## Computed values of formation energy and minimum direct gap in crystals of four elements

The workflow computed formation energy and minimum direct gap for 9 crystals of four elements. It used LDA as the method and VASP as the program. The results are collected in the following table.

| crystal | formation energy (eV/atom) | minimum direct gap (eV) |
|---|---|---|
| K5AuAsP (P6_3mc) | -0.448 | 0.586 |
| LiLaSn2O6 (Pmm2) | -2.475 | 2.274 |
| Li2TaNbO6 (Amm2) | -2.803 | 3.397 |
| BaCa2Sn3O9 (P4/mmm) | -2.535 | 2.528 |
| K2WSnF12 (Cmmm) | -2.845 | 2.230 |
| Cs2RbTaSe8 (I-42m) | -0.725 | 0.742 |
| Cs4WSO6 (P3) | -2.011 | 2.277 |
| Sc2AlGa2N5 (R3m) | -1.356 | 1.267 |
| ZrAl2PbO6 (R32) | -2.999 | 2.689 |

The formation energy is highest for K5AuAsP (-0.448 eV/atom) and lowest for ZrAl2PbO6 (-2.999 eV/atom). The data show an inverse tendency. A larger minimum direct gap generally comes with a lower formation energy. The tendency does not hold for every pair. For BaCa2Sn3O9, the minimum direct gap is larger than for K2WSnF12 (2.528 eV and 2.230 eV), but the formation energy is higher (-2.535 eV/atom and -2.845 eV/atom). Averaged over the 5 crystals that contain oxygen, the formation energy is -2.565 eV/atom. Averaged over the others, it is -1.344 eV/atom.